Each of the 17 films with (100) faces below appears with its density of states near the Fermi level and work function. The values come from calculations with PBEsol in Quantum ESPRESSO 7.5.

| crystal | crystal structure | film | DOS within 0.2 eV of the Fermi level (states/eV per atom) | work function (eV) |
|---|---|---|---|---|
| TaMo2(100) | Fmmm | 7.9 Å | 1.13 | 4.04 |
| CaMnSi(100) | P4/nmm | 5.8 Å | 0.76 | 3.18 |
| VReSi2Ge2(100) | – | 8 Å, Ge at the surface | 0.76 | 4.50 |
| Li2AgF6(100) | P4_2/mnm | 7.1 Å | 0.34 | 8.80 |
| CoNi2IrSi8(100) | – | 8 Å, Ir at the surface | 0.32 | 5.04 |
| CoCuSi2(100) | Pmn2_1 | 6.8 Å | 0.46 | 4.85 |
| Zr5C2N3(100) | C2/m | 3.6 Å | 0.37 | 2.77 |
| RuRe3(100) | Imm2 | 8.2 Å | 0.77 | 4.58 |
| VReSi4(100) | – | 8 Å, Si at the surface | 0.68 | 4.50 |
| CaNiGeH(100) | P4/nmm | 5.9 Å | 0.22 | 3.31 |
| NbWSi2As2(100) | – | 8 Å, As at the surface | 0.51 | 4.76 |
| Ni3Pd2(100) | – | 7 Å, Pd at the surface | 1.70 | 5.02 |
| ZrHfTi4N6(100) | C2/m | 9.2 Å | 0.35 | 3.39 |
| TiNbGe2(100) | Cmmm | 3.6 Å | 1.40 | 3.70 |
| CuSe2(100) | Pnnm | 15.0 Å | 0.44 | 5.04 |
| NiPtSi2(100) | Pmn2_1 | 7.0 Å | 0.41 | 4.93 |
| TlCu2Se2(100) | I4/mmm | 7.6 Å | 0.54 | 5.03 |

Knowing the work function of a crystal here tells little about its density of states near the Fermi level. The work function ranges from 2.77 eV for Zr5C2N3(100) to 8.80 eV for Li2AgF6(100). For Ni3Pd2(100) the work function is 5.02 eV and for TlCu2Se2(100) it is 5.03 eV, almost the same, but the density of states near the Fermi level reaches 1.70 states/eV per atom and 0.54 states/eV per atom respectively.